## Point defects in crystals that contain gallium: maximum gap near the Fermi level, maximum shift of a host atom and outward shift of the neighbours

Below are calculated values of the maximum gap near the Fermi level, maximum shift of a host atom and outward shift of the neighbours for 14 point defects in crystals that contain gallium. The method throughout was PBEsol, run in VASP 6.6.1.

| crystal | crystal structure | defect | max. gap near the Fermi level (eV) | max. shift of a host atom (Å) | mean outward shift of neighbours (Å) |
|---|---|---|---|---|---|
| GaAlSb2 | R3m | Sb vacancy (next to 3 Al and 1 Ga), cell of 27 atoms | 0.4 | 0.481 | -0.428 |
| Al2Ga2As3P | Cm | As-on-P antisite, cell of 32 atoms | 1.0 | 0.072 | 0.067 |
| AlGa5PN5 | R3 | N vacancy (site 3 of 3), cell of 23 atoms | 1.5 | 0.181 | -0.038 |
| Al3Ga2InP6 | Cm | Al vacancy (site 3 of 3), cell of 35 atoms | 0.5 | 2.184 | -0.650 |
| GaAl3N4 | P3m1 | Al vacancy (site 1 of 3), +3% biaxial strain in the (0001) plane, cell of 31 atoms | 1.9 | 0.238 | 0.229 |
| GaInO3 | R32 | Ga-on-In antisite, cell of 40 atoms | 1.5 | 0.173 | -0.117 |
| AlGaIn2AsP3 | Amm2 | P-on-As antisite, cell of 32 atoms | 0.8 | 0.062 | -0.061 |
| Al2Ga2InN5 | Cm | Al vacancy (site 2 of 2), cell of 29 atoms | 1.1 | 0.283 | 0.245 |
| AlGaAg2Te4 | I-4 | Ag vacancy (site 2 of 2), cell of 31 atoms | 0.8 | 0.240 | -0.222 |
| Al3GaAs2P2 | Cm | Al-on-Ga antisite, cell of 32 atoms | 1.3 | 0.008 | 0.004 |
| Al2GaInN4 | Pm | Ga-on-Al antisite (site 1 of 2), cell of 32 atoms | 1.8 | 0.050 | 0.046 |
| AlGa2As2P | P3m1 | Al vacancy, cell of 23 atoms | 0.6 | 0.238 | -0.223 |
| Al3GaIn2N6 | Cm | N vacancy (site 1 of 6), cell of 35 atoms | 2.2 | 0.251 | 0.020 |
| Al2GaInO6 | Cm | Al vacancy (6-fold site), cell of 29 atoms | 2.5 | 0.470 | 0.290 |

- Where the maximum gap near the Fermi level is larger, the outward shift of the neighbours is mostly larger as well, though not in every case.
- It does not hold for the N vacancy in Al3GaIn2N6 against the Al vacancy in Al2Ga2InN5: maximum gap near the Fermi level 2.2 eV against 1.1 eV, but outward shift of the neighbours 0.020 Å against 0.245 Å, so the outward shift of the neighbours of the N vacancy in Al3GaIn2N6 is smaller.
- Averaged over the 5 crystals that contain nitrogen, the outward shift of the neighbours is 0.100 Å. For the remainder the average is -0.149 Å.